# Results for crystals of three elements: density of states near the Fermi level and volume per atom

Listed below are the density of states near the Fermi level and volume per atom of 9 crystals of three elements, as calculated with LDA using VASP.

```
crystal    structure  DOS within 0.2 eV of the Fermi level (states/eV per atom)  volume per atom (Å³)
LaSc3B         Pm-3m                                                       1.40                 21.34
Hf2Al3Rh        R-3m                                                       0.80                 16.07
NbAl6Mo         C2/m                                                       0.42                 14.96
Cu3Ag3Pb2       Pmm2                                                       0.28                 16.90
CaRu2Ge2      I4/mmm                                                       0.49                 17.41
ScRuGe         P-62m                                                       0.30                 15.43
CuRh2Sn      Heusler                                                       0.37                 14.07
Tl3CoAu         P3m1                                                       0.41                 20.56
NbCo6W         P-6m2                                                       0.96                 11.08
```

With 21.34 Å³, LaSc3B has the largest volume per atom of all crystals in the table, whereas the volume per atom of NbCo6W is smallest, at 11.08 Å³. No clear relation between the density of states near the Fermi level and the volume per atom is apparent in this table.

Volumes calculated with LDA are generally slightly smaller than measured ones, so that the densities are slightly overestimated.